The table below lists the substitution energy and change in volume per atom of 15 cadmium-doped crystals, all calculated with MACE-MPA-0 in MACE.

| crystal | crystal structure | defect | substitution energy (eV) | change in volume (%) |
|---|---|---|---|---|
| Li2Mg | Cmcm | Cd-doped, cell of 36 atoms | -0.56 | -0.781 |
| Ga3Sn | Cm | Cd-doped, cell of 32 atoms | 0.14 | 0.860 |
| Ga2In2SbAs3 | Pm | Cd-doped, cell of 32 atoms | 0.18 | -0.196 |
| GaBi | zinc blende | Cd-doped, cell of 32 atoms | 0.22 | 0.847 |
| InAs | R-3m | Cd-doped, +0.8% biaxial strain in the (111) plane, cell of 32 atoms | 0.31 | -0.068 |
| Zn2Al7 | P-31m | Cd-doped, cell of 27 atoms | 0.42 | 1.791 |
| AlInS3 | R3c | Cd-doped, cell of 30 atoms | 0.56 | 0.310 |
| In2Si2O7 | Fd-3m | Cd-doped, cell of 44 atoms | 1.39 | 0.489 |
| Y3SnC | Pm-3m | Cd-doped, cell of 40 atoms | 1.47 | 0.022 |
| AlGaFeCo | P4mm | Cd-doped, cell of 32 atoms | 1.87 | 2.974 |
| Sc2GaInO6 | R3 | Cd-doped, cell of 40 atoms | 1.96 | 0.745 |
| TaInSi2O8 | I-4m2 | Cd-doped, cell of 48 atoms | 2.08 | 0.880 |
| WSi2 | I4/mmm | Cd-doped, cell of 27 atoms | 3.19 | 1.500 |
| Lu3GaO6 | R-3 | Cd-doped, cell of 40 atoms | 3.48 | 2.385 |
| TiAl2O5 | Cmcm | Cd-doped, cell of 48 atoms | 6.55 | 4.842 |

Between Cd-doped Li2Mg, at -0.781 %, and Cd-doped TiAl2O5, at 4.842 %, lie the changes in volume per atom of all the other crystals. Where the change in volume per atom is larger, the substitution energy tends to be higher too. With a change in volume per atom of 0.860 %, Cd-doped Ga3Sn outranks Cd-doped Y3SnC at 0.022 %. Its substitution energy, however, comes out lower: 0.14 eV for Cd-doped Ga3Sn against 1.47 eV for Cd-doped Y3SnC. Cd-doped Zn2Al7 likewise defies the tendency when set against Cd-doped Sc2GaInO6. Its change in volume per atom reaches 1.791 %, while Cd-doped Sc2GaInO6 stops at 0.745 %. Yet the substitution energy of Cd-doped Zn2Al7, 0.42 eV, is lower than that of Cd-doped Sc2GaInO6, 1.96 eV.

All defects here carry no charge, and their energies assume that atoms are exchanged with the pure elements.